Here are 11 crystals that contain sulfur, each with its band gap, effective hole mass and density as calculated using PBE in VASP.

| crystal | structure | band gap (eV) | hole mass (mₑ) | density (g/cm³) |
|---|---|---|---|---|
| Sb4Te4SeS | Pm | 0.3 | 0.18 | 5.61 |
| ZnCdHgS3 | Cm | 0.6 | 0.22 | 5.42 |
| MgPbSeS | Pmm2 | 0.4 | 0.34 | 5.36 |
| MgHgS2 | P-4m2 | 1.1 | 0.36 | 4.82 |
| Mg3Zn3Se5S | Cm | 1.6 | 0.36 | 3.92 |
| Mg5TeSe2S2 | R3m | 1.3 | 0.49 | 2.94 |
| ScCuS2 | P3m1 | 0.9 | 0.49 | 3.90 |
| Mg6Te3Se2S | Cm | 1.8 | 0.59 | 3.35 |
| SrMgSO | R3m | 2.3 | 0.64 | 3.68 |
| Na2ZnS2 | Ibam | 2.4 | 0.74 | 2.70 |
| SnPb2S4 | Ama2 | 1.7 | 0.96 | 5.66 |

The band gap and the effective hole mass move together for most of these crystals, a larger band gap generally coming with a larger effective hole mass. One pair that breaks the pattern is Mg3Zn3Se5S and ScCuS2. Although Mg3Zn3Se5S has a larger band gap (1.6 eV, compared with 0.9 eV for ScCuS2), its effective hole mass is smaller (0.36 mₑ, compared with 0.49 mₑ). A further exception comes from SrMgSO and SnPb2S4. The band gap of SrMgSO is larger, 2.3 eV compared with 1.7 eV, but its effective hole mass of 0.64 mₑ is smaller than the 0.96 mₑ found for SnPb2S4. SnPb2S4 has the largest effective hole mass in the table, 0.96 mₑ, and Sb4Te4SeS the smallest effective hole mass, 0.18 mₑ.

It is typical for band gaps from PBE to fall short of measured values. Volumes calculated with PBE tend to be a little larger than measured values, which makes the densities a little too low. Whether all of these crystals can be made is a question that calculations of this sort leave open. Some have never existed outside a computer.